### Computed band gap and Poisson's ratio, crystals that contain bismuth

Below are 6 crystals that contain bismuth with their band gap and Poisson's ratio, all calculated with PBEsol using VASP 6.6.1.

\begin{tabular}{lrrr}
\hline
crystal & structure & band gap (eV) & Poisson's ratio \\
\hline
AgPd2Bi & Heusler & 0.000 & 0.41 \\
PtBi2 & Pa-3 & 0.000 & 0.36 \\
PdBiSe & P2\_13 & 0.000 & 0.35 \\
Mg3Bi2 & C2/m & 0.000 & 0.33 \\
BiCN2F & Cmcm & 1.495 & 0.27 \\
BaMg2BiAs & C2/m & 0.663 & 0.22 \\
\hline
\end{tabular}

- Where the band gap is larger, the Poisson's ratio tends to be lower.
- The tendency does not hold for BiCN2F against BaMg2BiAs. With a band gap of 1.495 eV against 0.663 eV, BiCN2F still has a Poisson's ratio of 0.27, which is higher than the 0.22 of BaMg2BiAs.
- The highest Poisson's ratio belongs to AgPd2Bi, at 0.41, and the lowest Poisson's ratio to BaMg2BiAs, at 0.22.